For 9 crystals of three elements, the table shows the volume per atom and density. These were obtained from CHGNet 0.3.0 calculations in the chgnet package. The column with the mean atomic mass is not a computed result. It is derived from the formula.

<table>
<tr><th>crystal</th><th>structure</th><th>volume per atom (Å³)</th><th>density (g/cm³)</th><th>mean atomic mass (u)</th></tr>
<tr><td>DyPt2Si2</td><td>P4/nmm</td><td>17.40</td><td>11.6</td><td>121.8</td></tr>
<tr><td>LiGa2Pt</td><td>Heusler</td><td>14.71</td><td>9.6</td><td>85.4</td></tr>
<tr><td>IrWO4</td><td>I4_1md</td><td>11.56</td><td>10.5</td><td>73.3</td></tr>
<tr><td>GaAl3As4</td><td>R3m</td><td>23.63</td><td>4.0</td><td>56.3</td></tr>
<tr><td>HfVO4</td><td>P4/mmm</td><td>10.12</td><td>8.0</td><td>48.9</td></tr>
<tr><td>NbAlO4</td><td>Cmmm</td><td>10.66</td><td>4.8</td><td>30.6</td></tr>
<tr><td>MgCr2O4</td><td>Cmcm</td><td>9.90</td><td>4.6</td><td>27.5</td></tr>
<tr><td>VO2F</td><td>P4/mmm</td><td>13.11</td><td>3.2</td><td>25.5</td></tr>
<tr><td>CoCO3</td><td>R-3c</td><td>9.71</td><td>4.1</td><td>23.8</td></tr>
</table>

In most cases, a larger volume per atom goes with a higher mean atomic mass. VO2F and HfVO4 go against this tendency. The volume per atom of VO2F is larger, 13.11 Å³ against 10.12 Å³. Yet its mean atomic mass is lower, 25.5 u against 48.9 u.

The 6 crystals that contain oxygen have a mean volume per atom of 10.84 Å³. For the others, the mean is 18.58 Å³. The volume per atom is largest for GaAl3As4, with 23.63 Å³. It is smallest for CoCO3, with 9.71 Å³.